Below are 8 films with (110) faces that contain nitrogen. Their electron affinity, band gap and surface energy come from calculations with PBEsol, run in CP2K 2026.2.

```
crystal        crystal structure    film  electron affinity (eV)  band gap (eV)  surface energy (J/m²)
InAlN2(110)               P4/mmm   4.4 Å                   3.725            0.2                    0.8
Y2ScInN4(110)               P4mm   9.5 Å                   2.493            1.1                    1.0
NbNO(110)                 I4_1md   8.4 Å                   4.769            1.9                    1.3
InN(110)             zinc blende   7.1 Å                   4.663            0.6                    1.4
GaN(110)             zinc blende   8.0 Å                   4.303            1.5                    2.0
YSc4N5(110)                 C2/m   9.1 Å                   2.937            0.5                    2.6
Sc4AlN5(110)                C2/m   8.8 Å                   2.582            0.7                    3.0
BC2N(110)                 P222_1  10.2 Å                   5.177            0.3                    3.5
```

Knowing the band gap of a crystal here tells us little about its surface energy. The two are not clearly related. Of all the crystals here, NbNO(110) has the largest band gap, with 1.9 eV. The smallest band gap is found for InAlN2(110), with 0.2 eV.